For 6 crystals of space group R3c, the band gaps given below were calculated with revPBE using FLEUR. The geometries come from an earlier relaxation with PBEsol. The mean atomic mass is not a result of the calculations. It follows from the formula.

```
crystal  mean atomic mass (u)  band gap (eV)
ScAlO3                     24            4.8
TiAlO3                     25            0.0
YScO3                      36            4.7
AlInO3                     38            2.6
ScInO3                     42            3.0
ScBiO3                     60            3.2
```

In this table, the mean atomic mass and the band gap show no clear relation. Of all entries, ScAlO3 has the largest band gap (4.8 eV) and TiAlO3 has the smallest (0.0 eV).